Calculations with Quantum ESPRESSO 7.5 at the LDA level supply the density and band gap of the 7 crystals with the zinc-blende structure that contain carbon assembled in the table.

```
crystal,density (g/cm³),band gap (eV)
WC,13.086,0.00
TaC,11.875,0.00
HfC,10.365,0.20
MoC,7.276,0.00
GeC,6.048,1.59
TiC,3.961,0.30
SiC,3.292,1.31
```

On the whole, the density and the band gap move in opposite directions: where the density is higher, the band gap is usually smaller. A counterexample is provided by HfC, whose density is higher than that of MoC (10.365 g/cm³ against 7.276 g/cm³) while its band gap is larger (0.20 eV against 0.00 eV).

The volumes reported here come from LDA, which usually gives values slightly smaller than measured and therefore densities that are slightly too high.